# Crystals of space group Pm that contain germanium compared by band gaps

For this exercise we calculated the band gaps of 15 crystals of space group Pm that contain germanium with GLLB-SC, using GPAW, and collected the results in the table. Keep in mind that the geometries come from a PBE relaxation carried out beforehand. The mean atomic mass in the table is not a result of the calculations. It follows from the formula alone.

<table>
<tr><th>crystal</th><th>band gap (eV)</th><th>mean atomic mass (u)</th></tr>
<tr><td>Si3Ge</td><td>0.88</td><td>39.2</td></tr>
<tr><td>HfGe2N4</td><td>2.60</td><td>54.3</td></tr>
<tr><td>Si3GeSnPbN8</td><td>2.30</td><td>42.5</td></tr>
<tr><td>Ge2SnN4</td><td>2.04</td><td>45.7</td></tr>
<tr><td>Si3Ge2SnN8</td><td>4.08</td><td>32.9</td></tr>
<tr><td>Si4GeSnN8</td><td>4.46</td><td>29.7</td></tr>
<tr><td>SiGeSnN4</td><td>2.88</td><td>39.4</td></tr>
<tr><td>Hf2Si3GeN8</td><td>4.08</td><td>44.7</td></tr>
<tr><td>Ge2TeS</td><td>0.65</td><td>76.2</td></tr>
<tr><td>Si3Ge3N8</td><td>4.92</td><td>29.6</td></tr>
<tr><td>Hf5GeN8</td><td>2.61</td><td>76.9</td></tr>
<tr><td>GeSn2N4</td><td>1.30</td><td>52.3</td></tr>
<tr><td>GeSn5N8</td><td>1.19</td><td>55.6</td></tr>
<tr><td>Si5GeN8</td><td>6.08</td><td>23.2</td></tr>
<tr><td>Si2GeN4</td><td>5.44</td><td>26.4</td></tr>
</table>

Crystals with a larger band gap mostly have a lower mean atomic mass, although this is a tendency rather than a strict rule. Hf5GeN8 and Si3Ge go against this. The band gap is larger for Hf5GeN8 (2.61 eV) than for Si3Ge (0.88 eV), whereas the mean atomic mass of Hf5GeN8, 76.9 u, is higher than that of Si3Ge, 39.2 u. Although HfGe2N4 and Hf5GeN8 agree closely in band gap (2.60 eV and 2.61 eV), the mean atomic mass of HfGe2N4 is 54.3 u and that of Hf5GeN8 is 76.9 u. Averaged over the 9 crystals that contain silicon, the band gap is 3.90 eV. For the remaining crystals the average is 1.73 eV. The band gap ranges from 0.65 eV for Ge2TeS to 6.08 eV for Si5GeN8.